Table of maximum atomic spin moment and change in volume per atom for point defects in crystals that contain caesium

The table lists the maximum atomic spin moment and change in volume per atom of 14 point defects in crystals that contain caesium, calculated with PBEsol in VASP.

```
crystal    crystal structure                      defect  max. spin moment of an atom (μB)  change in volume (%)
CsMn2P2               I4/mmm                      25% As                               1.8                  1.95
CsNiCl3             P6_3/mmc                      25% Cu                               1.4                  0.89
Cs2NaYF6               Fm-3m  Zr-doped, cell of 40 atoms                               0.7                 -0.72
Cs2O                    R-3m                     14.3% N                               0.6                  3.16
Cs2SnBr6               Fm-3m                    16.7% Se                               0.5                 -3.12
Cs2CuF6                Fm-3m                      25% Rb                               0.5                 -3.20
Cs2PdBr4              P4/mmm  Te-doped, cell of 28 atoms                               0.4                  0.65
Cs3TaO8                I-42m   F-doped, cell of 24 atoms                               0.4                  3.62
CsCaF3      cubic perovskite  Bi-doped, cell of 35 atoms                               0.4                  2.68
Cs2YAgCl6              Fm-3m   S-doped, cell of 30 atoms                               0.4                 -0.33
CsGaRe2O6             P4/mmm                     16.7% N                               0.4                  0.18
Cs2ZrI6                Fm-3m                      25% Ba                               0.3                 -0.93
Cs2SiAs2                Ibam                    12.5% Sn                               0.2                  3.18
Cs2SnSe3                C2/m                    8.33% Sr                               0.2                 -2.28
```

No crystal here exceeds F-doped Cs3TaO8 in change in volume per atom, and none falls below Cs2CuF6 with 25% Rb. The table shows no clear relation between maximum atomic spin moment and change in volume per atom. A mean change in volume per atom of 2.32 % is found for the 3 crystals that contain oxygen, compared with -0.11 % for the rest.